# Crystals that contain ruthenium: density and volume per atom

This table gives calculated values of density and volume per atom for 8 crystals that contain ruthenium. The calculations were done with HSE12 in the unnamed code. Unlike the other columns, the mean atomic mass is simply worked out from the formula of each crystal.

| crystal | structure | mean atomic mass (u) | density (g/cm³) | volume per atom (Å³) |
|---|---|---|---|---|
| PtRu | P4/nmm | 148.1 | 17.5 | 14.1 |
| Ru8W | I4/mmm | 110.3 | 13.6 | 13.5 |
| AlRu7 | I4/mmm | 91.8 | 11.4 | 13.4 |
| TiCu4Ru | F-43m | 67.2 | 8.8 | 12.6 |
| Al4RuOs | P2_1/c | 66.5 | 8.0 | 13.7 |
| Al4RuOs | Pmc2_1 | 66.5 | 8.0 | 13.7 |
| Al2Ru | Pnma | 51.7 | 6.3 | 13.7 |
| Ru3WO8 | Immm | 51.3 | 8.0 | 10.6 |

The highest density in this table is that of PtRu, 17.5 g/cm³, while the lowest is that of Al2Ru, 6.3 g/cm³. As a rule, crystals with a higher density also have a higher mean atomic mass, though there are exceptions. Compare Ru3WO8 with Al2Ru. Although Ru3WO8 has the higher density of the two (8.0 g/cm³ and 6.3 g/cm³), its mean atomic mass of 51.3 u is lower than the 51.7 u of Al2Ru. Why is Al2Ru less dense than Ru3WO8 when its atoms are heavier? Its volume per atom is 13.7 Å³, against 10.6 Å³ for Ru3WO8. Density is the mean atomic mass divided by the volume per atom, so the extra room more than makes up for the extra mass. Averaged over the 4 crystals that contain aluminium, the density is 8.4 g/cm³, compared with 12.0 g/cm³ for the remaining crystals.